Lattice parameter b and volume per atom computed for crystals of space group Cmmm that contain oxygen

This entry recorded the lattice parameter b and volume per atom of 10 crystals of space group Cmmm that contain oxygen. All values were calculated at the PBE+U level with the unnamed plane-wave code.

| crystal | b (Å) | volume per atom (Å³) |
|---|---|---|
| TiGeO4 | 6.503 | 10.273 |
| HfGeO4 | 6.716 | 11.331 |
| NbRuO4 | 6.736 | 11.458 |
| ZrGeO4 | 6.750 | 11.459 |
| TaNbO4 | 7.035 | 12.002 |
| NbMoO4 | 7.039 | 11.608 |
| NbWO4 | 7.097 | 11.624 |
| SrCaTi2O6 | 7.823 | 11.951 |
| SrCaHf2O6 | 8.140 | 13.664 |
| SrCaZr2O6 | 8.173 | 13.840 |

A larger volume per atom mostly went together with a larger lattice parameter b. Not every crystal followed this tendency. TaNbO4, with a volume per atom of 12.002 Å³, had a larger volume per atom than NbWO4 (11.624 Å³), yet its lattice parameter b of 7.035 Å was smaller than the 7.097 Å of NbWO4. Averaged over the 3 crystals that contain calcium, the lattice parameter b was 8.045 Å, and over the rest 6.839 Å. SrCaZr2O6 showed the largest lattice parameter b in the table (8.173 Å), while the smallest lattice parameter b, 6.503 Å, was found for TiGeO4. In the series TiGeO4 6.503 Å, ZrGeO4 6.750 Å, HfGeO4 6.716 Å, replacing one element by the next down the same group did not shift the lattice parameter b in a single direction.